**Band gap and density of crystals that contain zinc**

The table below lists the band gap and density of 15 crystals that contain zinc, calculated with PBE+D3(BJ) in the unnamed plane-wave code. We should add that the mean atomic mass does not come from the calculations, since it is fixed by the chemical formula alone.

```
crystal        structure  band gap (eV)  mean atomic mass (u)  density (g/cm³)
Zn2H10C8O11           P1            2.6                 13.32             2.21
ZnCl2           P4_2/nmc            3.8                 45.43             3.11
ZnSiP2             I-42d            1.3                 38.85             3.46
ZnS             wurtzite            2.2                 48.72             4.16
Zn3Ge2P6            R-3m            0.0                 47.93             4.42
ZnGaSiH             P3m1            0.0                 41.05             4.46
ZnS               P3_221            1.6                 48.72             4.61
Cu2ZnSnS4            I-4            0.1                 54.93             4.65
ZnSe         zinc blende            1.3                 72.18             5.30
ZnO             wurtzite            0.8                 40.69             5.60
BaZnSbF           P4/nmm            0.0                 85.87             6.03
InGaZnO4             R3m            1.2                 44.85             6.25
ZnW2Br4            P-3m1            0.0                107.53             8.42
ZnCu           CsCl type            0.0                 64.46             8.68
ZnAu           CsCl type            0.0                131.18            14.08
```

In the table, ZnAu has the highest density and Zn2H10C8O11 the lowest, with values of 14.08 g/cm³ and 2.21 g/cm³ respectively. The table suggests that the mean atomic mass generally follows the density: crystals whose density is higher mostly have a mean atomic mass that is higher too. Looking closely, ZnO and ZnS (wurtzite) do not fit the pattern. The density is 5.60 g/cm³ for ZnO and 4.16 g/cm³ for ZnS (wurtzite), while the mean atomic mass is 40.69 u for ZnO and 48.72 u for ZnS (wurtzite), so the mean atomic mass of ZnO is lower. Density is the mean atomic mass over the volume per atom, so the heavier atoms of ZnS (wurtzite) are outweighed by the space they fill. Each takes up 19.4 Å³, against 12.1 Å³ in ZnO, and this is why ZnS (wurtzite) is the less dense crystal.

Calculations with PBE+D3(BJ) usually underestimate band gaps compared with measurement.